### Computed Young's modulus and density of selected crystals that contain sulfur

For 9 crystals that contain sulfur, the Young's modulus and density were calculated with Stillinger-Weber, using LAMMPS 22 Jul 2025, and are listed in the table. Whether every crystal here can be made is beyond what these calculations show. Some of them exist only on paper.

\begin{tabular}{lrr}
\hline
crystal & Young's modulus (GPa) & density (g/cm³) \\
\hline
Hg4TeS3 (P-43m) & 55.84 & 7.874 \\
Cd4Te3S (P-43m) & 59.78 & 5.694 \\
Cd4TeSe2S (Pm) & 73.78 & 5.610 \\
Cd3TeSeS (Cc) & 72.54 & 5.571 \\
ZnCd2HgS4 (Amm2) & 84.49 & 5.444 \\
ZnCd3Se3S (Pm) & 84.15 & 5.435 \\
Zn4Cd8Te4Se3S5 (P1) & 77.71 & 5.386 \\
Cd12TeSeS10 (P1) & 93.47 & 5.040 \\
Cd5SeS4 (Cm) & 96.52 & 5.032 \\
\hline
\end{tabular}

In most cases, a crystal whose density is higher has a lower Young's modulus. For ZnCd2HgS4 and Zn4Cd8Te4Se3S5, the relation is reversed. The density of ZnCd2HgS4 is higher (5.444 g/cm³ against 5.386 g/cm³), but its Young's modulus is higher (84.49 GPa against 77.71 GPa).